# Calculated values of bulk modulus, lattice parameter c and mean nearest-neighbour distance across crystals of space group I-42m

For 7 crystals of space group I-42m, the bulk modulus, lattice parameter c and mean nearest-neighbour distance were calculated with LDA using GPAW, and the results are collected in the table below.

```
crystal      bulk modulus (GPa)    c (Å)  mean nearest-neighbour distance (Å)
Na4Mg3ZnAs4                39.7  13.9904                                2.710
Na4MgZn3As4                44.6  13.9144                                2.685
Li2ZnSnS4                  50.0  11.2859                                2.329
Au2HgSiTe4                 60.7  12.0675                                2.610
In4SbP3                    64.2  11.9120                                2.553
In4AsP3                    69.0  11.7352                                2.530
InB3P4                    135.3   9.5546                                2.033
```

There is a broad tendency for a higher bulk modulus to go with a smaller lattice parameter c. In4SbP3 and Li2ZnSnS4 go against this tendency. In4SbP3 has the higher bulk modulus (64.2 GPa against 50.0 GPa), yet its lattice parameter c is larger (11.9120 Å against 11.2859 Å). The mean bulk modulus is 89.5 GPa among the 3 crystals that contain indium and 48.8 GPa among the rest.